### Data set on boron-doped crystals, with substitution energy, density of states near the Fermi level and distance to the site's neighbours

The table lists substitution energy, density of states near the Fermi level and distance to the site's neighbours for 12 boron-doped crystals, all calculated with r2SCAN in the unnamed plane-wave code.

| crystal | crystal structure | defect | substitution energy (eV) | DOS within 0.4 eV of the Fermi level (states/eV per atom) | mean distance to neighbours (Å) |
|---|---|---|---|---|---|
| TaN | WC type | B-doped, cell of 36 atoms | 3.289 | 0.27 | 2.24 |
| NbMo3C2N2 | P3m1 | B-doped, cell of 32 atoms | 0.320 | 0.29 | 2.22 |
| Ti6CN5 | C2/m | B-doped, cell of 24 atoms | 2.682 | 0.35 | 2.14 |
| Hf2CN | C2/m | B-doped, cell of 32 atoms | 0.941 | 0.21 | 2.31 |
| TaSi5C6 | P3m1 | B-doped, cell of 48 atoms | 2.014 | 0.18 | 1.93 |
| Si11Pb | P3m1 | B-doped, cell of 48 atoms | 0.515 | 0.05 | 2.12 |
| ZrTa5C6 | P-3m1 | B-doped, cell of 48 atoms | 0.078 | 0.27 | 2.25 |
| ZrTi2C3 | P-3m1 | B-doped, cell of 24 atoms | 1.369 | 0.17 | 2.29 |
| ScTaC2 | R-3m | B-doped, cell of 28 atoms | 1.379 | 0.18 | 2.32 |
| Hf2TiC3 | I4/mmm | B-doped, cell of 30 atoms | 1.461 | 0.16 | 2.32 |
| Ti2CN | R-3m | B-doped, cell of 28 atoms | 2.874 | 0.27 | 2.18 |
| Si3GeC2 | I-4m2 | B-doped, cell of 30 atoms | −0.517 | 0.17 | 1.99 |

No clear relation between distance to the site's neighbours and density of states near the Fermi level was found in this table. Crystals that contain silicon, 3 in all, averaged 2.01 Å in distance to the site's neighbours, against 2.25 Å for the remaining ones.